# Product of resistivity and mean free path, c-axis phonon-limited resistivity at 300 K and density for crystals that contain gold

Calculated values of product of resistivity and mean free path, c-axis phonon-limited resistivity at 300 K and density for 9 crystals that contain gold follow. Method: r2SCAN. Program: the unnamed code. The mean atomic mass is not calculated but follows from the formula.

```
crystal            mean atomic mass (u)  resistivity × mean free path (×10⁻¹⁶ Ω m²)  c-axis phonon-limited resistivity at 300 K (μΩ cm)  density (g/cm³)
Al3AuRu2 (P4/mmm)                    80                                        15.2                                                 8.3            9.466
BaAu2 (P6/mmm)                      177                                        24.3                                                31.7           10.354
Ni3AuSn2 (P6/mmm)                   102                                        15.0                                                 5.6           10.164
AuRhSn2 (P-3m1)                     134                                        10.3                                                24.5           10.803
InNiAuSn (P3m1)                     122                                         9.3                                                19.5           10.391
AuPdSn2 (P-3m1)                     135                                        11.5                                                16.7           10.539
InAu2Sb (P-6m2)                     158                                        13.2                                                21.4           11.441
InAg2Au (P-6m2)                     132                                        11.5                                                 8.1           11.610
AuPdSn4 (P4/mmm)                    130                                        11.1                                                16.2            8.998
```

Of these crystals, BaAu2 has the highest c-axis phonon-limited resistivity at 300 K, at 31.7 μΩ cm, and Ni3AuSn2 the lowest c-axis phonon-limited resistivity at 300 K, at 5.6 μΩ cm. Where the mean atomic mass is higher, the c-axis phonon-limited resistivity at 300 K is mostly higher as well. InAg2Au is an exception: its mean atomic mass is higher than that of InNiAuSn (132 u against 122 u), yet its c-axis phonon-limited resistivity at 300 K is lower (8.1 μΩ cm against 19.5 μΩ cm). With almost equal mean atomic mass, 134 u for AuRhSn2 and 132 u for InAg2Au, the two differ clearly in c-axis phonon-limited resistivity at 300 K: 24.5 μΩ cm against 8.1 μΩ cm.